The following table gives calculated values of elastic constant C13, elastic constant C12, minimum optical phonon frequency and Debye temperature for 18 crystals of space group I-4m2 that contain selenium. The calculations were carried out in the unnamed plane-wave code at the PBEsol level.

<table>
<tr><th>crystal</th><th>C13 (GPa)</th><th>C12 (GPa)</th><th>min. optical phonon at Γ (cm⁻¹)</th><th>elastic Debye temperature (K)</th></tr>
<tr><td>Zn3Be2SeS4</td><td>64</td><td>34.3</td><td>72</td><td>416.7</td></tr>
<tr><td>Mg2Zn2HgSe5</td><td>47</td><td>29.9</td><td>28</td><td>219.3</td></tr>
<tr><td>Mg3Te2Se</td><td>35</td><td>24.6</td><td>46</td><td>197.0</td></tr>
<tr><td>ZnCd4Te4Se</td><td>38</td><td>25.8</td><td>29</td><td>174.1</td></tr>
<tr><td>Ga2AgAsSe2</td><td>52</td><td>31.0</td><td>35</td><td>239.7</td></tr>
<tr><td>Zn3Te2Se</td><td>44</td><td>25.8</td><td>51</td><td>237.5</td></tr>
<tr><td>In2CuSbSe2</td><td>45</td><td>30.6</td><td>33</td><td>204.4</td></tr>
<tr><td>Mg2Zn2CdSe5</td><td>47</td><td>29.4</td><td>40</td><td>234.2</td></tr>
<tr><td>Al2CuPSe2</td><td>63</td><td>39.9</td><td>64</td><td>345.4</td></tr>
<tr><td>Hg5Se2S3</td><td>51</td><td>35.9</td><td>17</td><td>155.8</td></tr>
<tr><td>Zn3Cd2SeS4</td><td>59</td><td>36.1</td><td>35</td><td>268.7</td></tr>
<tr><td>Al2CuAsSe2</td><td>58</td><td>35.5</td><td>60</td><td>318.3</td></tr>
<tr><td>In2AgBiSe2</td><td>40</td><td>30.7</td><td>20</td><td>153.4</td></tr>
<tr><td>In2CuPSe2</td><td>53</td><td>33.8</td><td>49</td><td>247.6</td></tr>
<tr><td>Cd3Hg2SeS4</td><td>53</td><td>37.8</td><td>18</td><td>185.4</td></tr>
<tr><td>In2CuAsSe2</td><td>50</td><td>31.8</td><td>42</td><td>229.3</td></tr>
<tr><td>MgHg4Se5</td><td>45</td><td>32.3</td><td>19</td><td>154.8</td></tr>
<tr><td>Ga2CuPSe2</td><td>60</td><td>34.6</td><td>60</td><td>318.1</td></tr>
</table>

A general tendency emerges from the data, in that a higher minimum optical phonon frequency is usually found in crystals with a higher Debye temperature. One pair that departs from this trend is Ga2AgAsSe2 and Mg3Te2Se. Although the Debye temperature of Ga2AgAsSe2 is higher (239.7 K compared with 197.0 K), its minimum optical phonon frequency of 35 cm⁻¹ is lower than the 46 cm⁻¹ found for Mg3Te2Se. The mean minimum optical phonon frequency amounts to 20 cm⁻¹ among the 4 crystals that contain mercury and to 45 cm⁻¹ among the remaining ones. At the upper end of the minimum optical phonon frequency values stands Zn3Be2SeS4 with 72 cm⁻¹, and at the lower end stands Hg5Se2S3 with 17 cm⁻¹.